**Crystals that contain selenium: elastic constant C13, elastic constant C33 and density**

10 crystals that contain selenium listed. Their elastic constant C13, elastic constant C33 and density were calculated with PBEsol+D3(BJ), run in SIESTA.

```
crystal,structure,C13 (GPa),C33 (GPa),density (g/cm³)
Al2SeS,R3m,14.2,48.9,3.1
InSe,R3m,19.8,50.1,5.7
Ga2SeS,P-6m2,17.0,51.3,4.7
Mg4CdSe3S2,I-4m2,49.3,59.8,3.4
MgCdSe2,P-4m2,47.9,60.9,4.5
MgCd4Se5,I-4m2,50.2,64.3,5.2
HgCdSe2,P-4m2,60.1,70.5,7.1
MgHg3Se2S2,R3m,47.9,81.8,6.8
Cd2HgSe3,P3m1,49.4,83.9,6.7
ZnHgSe2,P-4m2,70.2,89.3,7.2
```

Crystals with a higher elastic constant C33 mostly have a higher density too. Not without exceptions. MgCdSe2 is an exception with respect to InSe. Its elastic constant C33 is higher (60.9 GPa against 50.1 GPa), but its density is lower (4.5 g/cm³ against 5.7 g/cm³).

4 crystals contain mercury. Their mean density is 7.0 g/cm³. The others average 4.4 g/cm³. ZnHgSe2 has the highest density in the table, 7.2 g/cm³. Al2SeS has the lowest, 3.1 g/cm³.